**Crystals of space group Pm: density and formation energy**

Below are 16 crystals of space group Pm with their density and formation energy, calculated with PBE+D3(BJ) using VASP. Unlike the other columns, the mean atomic mass needs no calculation. The formula gives it.

```
crystal,density (g/cm³),mean atomic mass (u),formation energy (eV/atom)
TiSn3S8,4.2,55,-0.70
GaGeSnSb3S8,4.4,63,-0.27
YTaS6,4.8,58,-1.14
Mo2Sn2SeS7,5.0,61,-0.43
VInP2I2,5.4,80,-0.17
Sn4TeSe5S2,5.7,88,-0.36
TiTeSe,6.0,85,-0.89
ZrHfSe3S,6.3,90,-1.42
NbWS4,6.3,67,-1.06
CdSn5O6,6.4,67,-1.27
Nb4Te3Se2S3,6.4,84,-0.82
Cd2Hg2Te3S,6.7,130,-0.24
Mo4TeSe7,7.3,89,-0.62
ReW2MoSe8,8.8,107,-0.44
Pt2TeSeS2,9.5,110,-0.30
ReWTe4,9.9,147,-0.03
```

As a rule, a higher density comes with a higher mean atomic mass here, with some exceptions. CdSn5O6 and Sn4TeSe5S2 run the other way. The density of CdSn5O6, at 6.4 g/cm³, is higher than the 5.7 g/cm³ of Sn4TeSe5S2, yet the mean atomic mass of CdSn5O6 is lower, at 67 u against 88 u. More room per atom makes Sn4TeSe5S2 the less dense crystal, even though its atoms are heavier than those of CdSn5O6. Each takes up 25.6 Å³, compared with 17.3 Å³ in CdSn5O6.